### Computed lattice parameter a and elastic constant C12 of crystals with the half-Heusler structure

Each row holds one of 13 crystals with the half-Heusler structure. The columns give the lattice parameter a and elastic constant C12, calculated with SevenNet-l3i5 in SevenNet 0.13.0.

```
crystal   a (Å)  C12 (GPa)
NiRuSi   5.4725        311
VNiSi    5.4742        239
PtIrSi   5.6999        201
AlCoRu   5.7023        157
TiNiSi   5.5585        155
CoPtSi   5.5241        152
ZnPtSi   5.8817        132
MnPtSi   5.8844        121
CdPtSi   6.1580         85
ThPtSn   6.8224         78
AlGaAu   6.1314         78
ZnCuAs   5.9074         74
ThPdSn   6.8048         67
```

The elastic constant C12 ranges from 67 GPa for ThPdSn to 311 GPa for NiRuSi. In most cases, the crystal with the larger lattice parameter a has the lower elastic constant C12. Some pairs break this pattern. PtIrSi and CoPtSi go against this tendency. PtIrSi has the larger lattice parameter a of the two (5.6999 Å against 5.5241 Å). Yet its elastic constant C12 is higher (201 GPa against 152 GPa). Another exception is the pair of CdPtSi and ZnCuAs. CdPtSi has the larger lattice parameter a, with 6.1580 Å against 5.9074 Å. Yet the elastic constant C12 of CdPtSi is higher, with 85 GPa against 74 GPa. NiRuSi and CoPtSi agree closely in lattice parameter a, with 5.4725 Å and 5.5241 Å. They differ clearly in elastic constant C12, with 311 GPa and 152 GPa. The 3 crystals that contain nickel have a mean elastic constant C12 of 235 GPa. The other crystals have a mean of 114 GPa.